**Density of states near the Fermi level and volume per atom calculated for crystals that contain thallium**

For 9 crystals that contain thallium, we calculated the density of states near the Fermi level and volume per atom with PBEsol, using the unnamed plane-wave code. The results are collected in the table below. The mean atomic mass is given for reference and follows from the formula, not from the calculations.

```
crystal	mean atomic mass (u)	DOS within 0.2 eV of the Fermi level (states/eV per atom)	volume per atom (Å³)
AlTlNi6N2 (P4/mmm)	61.2	0.55	10.9
MnTlCuN2 (P-4m2)	70.2	0.51	15.5
TiTlNi (P-62m)	103.6	0.68	15.9
TlCuSnN2 (P-4m2)	82.9	0.25	17.7
ScZnTl (P6_3/mmc)	104.9	0.72	19.7
KIn2TlC2 (P-6m2)	82.9	0.20	21.2
TlAs (CsCl type)	139.7	0.60	23.3
Tl2Au (I4/mcm)	201.9	0.39	24.3
Tl4Bi3Sb (I4/mmm)	195.8	0.47	29.6
```

The mean atomic mass and the volume per atom broadly rise together: a higher mean atomic mass usually goes with a larger volume per atom. Compared with KIn2TlC2, TiTlNi has a higher mean atomic mass (103.6 u versus 82.9 u) but a volume per atom that is smaller (15.9 Å³ versus 21.2 Å³), contrary to the general tendency. A mean volume per atom of 14.7 Å³ is found for the 3 crystals that contain nitrogen, compared with 22.3 Å³ for the rest. The volume per atom ranges from 10.9 Å³ for AlTlNi6N2 to 29.6 Å³ for Tl4Bi3Sb.